Calculated shear modulus and bulk modulus for crystals of space group P1 that contain phosphorus

The table lists 12 crystals of space group P1 that contain phosphorus with their shear modulus and bulk modulus. All values were calculated with PET-MAD-S 1.6 in UPET 0.3.1. Bear in mind that some of these crystals exist only on paper. Calculations of this kind cannot show which ones can be made.

| crystal | shear modulus (GPa) | bulk modulus (GPa) |
|---|---|---|
| Zn2Ge2SbAsP2 | 39.51 | 66 |
| Ga2InSb3As2P4 | 24.64 | 46 |
| Al4B2P5N | 75.35 | 110 |
| Zn2Si2SbAsP2 | 44.74 | 71 |
| Zn2Pb2SbAsP2 | 26.71 | 55 |
| Al2In4SbAs3P2 | 30.10 | 60 |
| Al2GaAs2P | 42.01 | 70 |
| TaNb3As3P | 91.22 | 159 |
| Zn2Sn2SbAsP2 | 33.31 | 59 |
| Al4In6SbAs8P | 30.15 | 59 |
| AlGa2As2P | 42.50 | 70 |
| Al5SbAs2P2 | 39.94 | 67 |

Crystals with a higher shear modulus tend to have a higher bulk modulus as well. The rule is not strict. Compare Zn2Sn2SbAsP2 and Al2In4SbAs3P2. Zn2Sn2SbAsP2 has the higher shear modulus, 33.31 GPa against 30.10 GPa. But its bulk modulus, 59 GPa, is lower than the 60 GPa of Al2In4SbAs3P2.

The shear modulus ranges from 24.64 GPa for Ga2InSb3As2P4 to 91.22 GPa for TaNb3As3P. Take the averages. The 8 crystals that contain antimony come to 33.64 GPa in shear modulus, and the rest to 62.77 GPa. Down one group of the periodic table the shear modulus falls step by step: Zn2Si2SbAsP2 44.74 GPa, Zn2Ge2SbAsP2 39.51 GPa, Zn2Sn2SbAsP2 33.31 GPa, Zn2Pb2SbAsP2 26.71 GPa.